What follows are the calculated densities of states near the Fermi level of 11 crystals of three elements. The method was GAM, and the program was VASP. The atomic positions and cells come from an earlier relaxation with r2SCAN. The mean atomic mass needs no simulation. Each formula determines it.

| crystal | DOS within 0.2 eV of the Fermi level (states/eV per atom) | mean atomic mass (u) |
|---|---|---|
| AlCuTe2 (R3m) | 0.089 | 86.4 |
| Cu2GeTe3 (Imm2) | 0.163 | 97.1 |
| BaPtSi3 (I4mm) | 0.349 | 83.3 |
| NiMoO3 (R-3) | 0.415 | 40.5 |
| Ti3Mo3Si4 (Amm2) | 0.737 | 54.4 |
| ScFeCo (Imma) | 0.748 | 53.2 |
| YFeCo (Imma) | 0.794 | 67.9 |
| Ta3WMo2 (P4/mmm) | 0.806 | 153.1 |
| MgSc2N (P6_3/mmc) | 0.966 | 32.1 |
| ZrFeCo (Imma) | 1.081 | 68.7 |
| LaFeCo (Imma) | 1.087 | 84.6 |

Of all the crystals here, LaFeCo has the highest density of states near the Fermi level, at 1.087 states/eV per atom. AlCuTe2 has the lowest, at 0.089 states/eV per atom. For this set of crystals, the density of states near the Fermi level does not track the mean atomic mass. On average, the density of states near the Fermi level is 0.927 states/eV per atom for the 4 crystals that contain iron. For the rest, it is 0.504 states/eV per atom.